We calculated the volume per atom and formation energy of 6 crystals that contain mercury with MS-B86bl, running the calculations in VASP. The table gathers the results.

| crystal | structure | volume per atom (Å³) | formation energy (eV/atom) |
|---|---|---|---|
| MgHg2O3 | P3m1 | 15.92 | −0.8218 |
| ZnHgSeS | P3m1 | 24.82 | −0.3599 |
| CdHgSeS | P3m1 | 28.04 | −0.3236 |
| Hg3Te2Se | Imm2 | 33.52 | −0.2020 |
| HgPb3S4 | P-43m | 33.97 | −0.1852 |
| Hg3PbS4 | P-43m | 28.86 | −0.0947 |

In this table, formation energy and volume per atom tend to move in the same direction, with a higher formation energy in most cases pairing with a larger volume per atom. Not every pair follows this rule. Hg3PbS4 has a higher formation energy than Hg3Te2Se (−0.0947 eV/atom against −0.2020 eV/atom), yet its volume per atom is smaller: 28.86 Å³ against 33.52 Å³. Start by finding the ends of the range. HgPb3S4 has the largest volume per atom in the table, 33.97 Å³, and MgHg2O3 has the smallest volume per atom, 15.92 Å³.